The table below lists the formation energy and volume per atom of 11 crystals of space group P4/mmm that contain arsenic, all calculated with MACE-MPA-0 in MACE 0.3.16.

```
crystal    formation energy (eV/atom)  volume per atom (Å³)
ZnPt5As                        -0.325                15.925
InAs                            0.155                24.515
CdPt5As                        -0.254                16.664
KMg4As2P                       -0.618                24.628
RbMg4As2P                      -0.622                25.491
CsMg4As2P                      -0.633                26.910
K6BiAs                         -0.302                37.039
NaMg4As2P                      -0.553                24.239
Ba2NbAsO6                      -2.514                14.695
InNi6As                        -0.127                12.299
LiZr2AsO6                      -2.170                14.120
```

Of the crystals in the table, InAs has the highest formation energy (0.155 eV/atom) and Ba2NbAsO6 the lowest formation energy (-2.514 eV/atom). There is no clear pattern linking the volume per atom to the formation energy in these data.